Results for crystals of space group P3m1: elastic constant C13, elastic constant C11 and volume per atom

The table lists 8 crystals of space group P3m1 with their elastic constant C13, elastic constant C11 and volume per atom. We calculated these values with PBE, using VASP.

```
crystal     C13 (GPa)  C11 (GPa)  volume per atom (Å³)
Mg3Se2S          31.3       77.0                25.563
AlInB2N4        102.5      248.3                 9.439
HfMoC           121.3      373.5                14.193
Zn2Hg2SeS3       37.7       80.8                24.313
Si2PbC3          56.9      317.9                12.997
InAgAu3          73.2       90.2                21.020
Hg3TeSeS         27.5       61.8                31.480
ZnCdTe2          22.9       59.2                32.830
```

The volume per atom spans from 9.439 Å³ for AlInB2N4 to 32.830 Å³ for ZnCdTe2. A higher elastic constant C11 usually goes with a smaller volume per atom in this set. HfMoC and AlInB2N4 run against this trend. HfMoC has the higher elastic constant C11 (373.5 GPa against 248.3 GPa). Yet its volume per atom is larger (14.193 Å³ against 9.439 Å³). Calculations with PBE typically give slightly too large volumes. This makes the densities slightly too low.